This table holds calculated formation energy, minimum direct gap and effective electron mass for 9 crystals of space group Cm. The calculations used PBEsol as implemented in VASP 6.6.1.

```
crystal      formation energy (eV/atom)  minimum direct gap (eV)  electron mass (mₑ)
MgZn3Hg2Se6                       -0.59                      0.3                0.06
Al2Ga2As3P                        -0.39                      1.0                0.09
Ga4In2AsP5                        -0.28                      0.5                0.10
NaLiAs2Se4                        -0.52                      0.6                0.12
HfSi3Ge2N8                        -0.77                      1.5                0.38
Sc2AlGaS5O                        -1.57                      0.6                0.46
CsRb3Se6                          -0.81                      0.9                0.51
YSc2InO6                          -3.07                      3.3                0.53
Zn4Cd3SnO8                        -1.25                      1.2                0.75
```

In most cases, the formation energy is lower where the effective electron mass is larger. Ga4In2AsP5 has a larger effective electron mass than MgZn3Hg2Se6 (0.10 mₑ against 0.06 mₑ). Its formation energy is nevertheless higher: -0.28 eV/atom against -0.59 eV/atom. Ga4In2AsP5 has the highest formation energy in the table (-0.28 eV/atom), and YSc2InO6 has the lowest formation energy (-3.07 eV/atom). Not all crystals here are known to be makeable. Some exist only as calculated structures.